Calculated quantities: outward shift of the neighbours and maximum shift of a host atom. Set: 13 point defects in crystals that contain gallium. Method: PET-OMat-S. Program: UPET.

```
crystal      crystal structure                                              defect  mean outward shift of neighbours (Å)  max. shift of a host atom (Å)
Sc2AlGaN4                 P3m1          N vacancy (next to 4 Sc), cell of 31 atoms                                  0.02                            0.0
ScAlGaN3                  P3m1                 Ga-on-Sc antisite, cell of 24 atoms                                 −0.03                            0.0
Al2GaIn3N6                P3m1   Ga-on-Al antisite (site 2 of 2), cell of 36 atoms                                  0.06                            0.1
TiGa3                   I4/mmm   Ti-on-Ga antisite (site 2 of 2), cell of 36 atoms                                  0.00                            0.1
ScAl2GaO6                   R3                 Sc-on-Ga antisite, cell of 40 atoms                                  0.05                            0.1
Al2Ga3AsP4                  Cm    Ga-on-P antisite (site 3 of 4), cell of 30 atoms                                  0.11                            0.2
Al2Ga3InN6                P3m1   In-on-Ga antisite (site 1 of 3), cell of 36 atoms                                  0.16                            0.2
Ga2In3Sb2P3                R3m  Ga-on-In antisite (next to 4 Sb), cell of 30 atoms                                 −0.13                            0.2
Al5GaP6                   P3m1    Al-on-P antisite (site 5 of 6), cell of 36 atoms                                  0.14                            0.2
Al2Ga3Sb5                  R3m          Ga vacancy (site 2 of 3), cell of 29 atoms                                 −0.25                            0.4
InGaZnO4                   R3m                        Ga vacancy, cell of 27 atoms                                  0.17                            0.4
Hf2GaSb3                 P-4m2                        Hf vacancy, cell of 23 atoms                                 −0.10                            0.5
SrGa2Se4                  Cccm                        Ga vacancy, cell of 27 atoms                                 −0.17                            0.7
```

Sorting the entries by maximum shift of a host atom does not produce any recognizable order in outward shift of the neighbours. Averaged over the 3 crystals that contain antimony, the outward shift of the neighbours is −0.16 Å. Averaged over the rest, it is 0.05 Å.